This entry covers 12 crystals that contain oxygen. Their mean nearest-neighbour distance and effective electron mass were calculated with PBE, using ABINIT.

| crystal | mean nearest-neighbour distance (Å) | electron mass (mₑ) |
|---|---|---|
| Na3ClO (Pm-3m) | 2.46 | 0.358 |
| ScPb2BiO6 (Fm-3m) | 2.26 | 0.464 |
| Ba2TiSnO6 (Fm-3m) | 2.18 | 0.466 |
| Ba2TiSnO6 (P4/mmm) | 2.18 | 0.390 |
| Li4GeS3O (Cmc2_1) | 2.07 | 0.833 |
| Na2TaNbO6 (R3) | 2.02 | 0.760 |
| Li2SnTeO6 (R3) | 1.98 | 0.479 |
| ZrGeO4 (P-4m2) | 1.96 | 0.260 |
| Al2GaInO6 (R3) | 1.93 | 0.300 |
| Zr2SiGeO8 (Cmm2) | 1.89 | 0.857 |
| BaNa2MgN2O8 (P-3) | 1.67 | 0.684 |
| CsKSnH6O6 (R3) | 1.31 | 0.446 |

The effective electron mass ranges from 0.260 mₑ for ZrGeO4 to 0.857 mₑ for Zr2SiGeO8. The effective electron mass and the mean nearest-neighbour distance show no clear relation in this table.